### The effective electron mass, mean nearest-neighbour distance and minimum direct gap of crystals that contain potassium

The following table gives calculated values for 15 crystals that contain potassium: the effective electron mass, mean nearest-neighbour distance and minimum direct gap, obtained with PBE in SIESTA 5.4.2.

```
crystal       structure  electron mass (mₑ)  mean nearest-neighbour distance (Å)  minimum direct gap (eV)
KCaCO3F           P-6m2                0.60                               1.7930                    4.522
K2Be2BiAs         P-6m2                0.45                               2.7543                    0.449
K2GeBr6          P2_1/c                0.57                               2.7264                    0.799
KLaHf2S6         P4/mmm                0.26                               2.6750                    0.888
K2Be2AsP          P-6m2                0.42                               2.5926                    1.103
K4HgP2             R-3m                0.28                               2.9154                    1.128
K2MgHfO4           C2/m                0.81                               2.2730                    3.816
KLaZr2O6         P4/mmm                0.58                               2.2421                    3.198
KLiMoO4              Cm                2.92                               1.9293                    3.806
K4ZnBiAs            R3m                0.19                               3.0623                    0.551
K3Cd2Cl7         I4/mmm                0.43                               2.7795                    2.734
K4I2O            I4/mmm                0.33                               2.9148                    1.307
K6BiSbO8             P2                0.57                               2.3048                    0.868
K2Se       antifluorite                0.31                               3.3317                    2.344
K2LiSb             Cmcm                0.15                               3.1571                    0.929
```

As a tendency, a larger effective electron mass goes with a smaller mean nearest-neighbour distance. A few crystals may depart from it. The trend does not hold for K3Cd2Cl7 and KLaHf2S6. Although K3Cd2Cl7 has the larger effective electron mass, 0.43 mₑ compared with 0.26 mₑ, its mean nearest-neighbour distance of 2.7795 Å is larger than that of KLaHf2S6, 2.6750 Å. No crystal in the table has an effective electron mass above that of KLiMoO4, which is 2.92 mₑ, and none has one below that of K2LiSb, which is 0.15 mₑ. Averaged over the 6 crystals that contain oxygen, the effective electron mass comes to 0.97 mₑ, compared with 0.34 mₑ for the rest.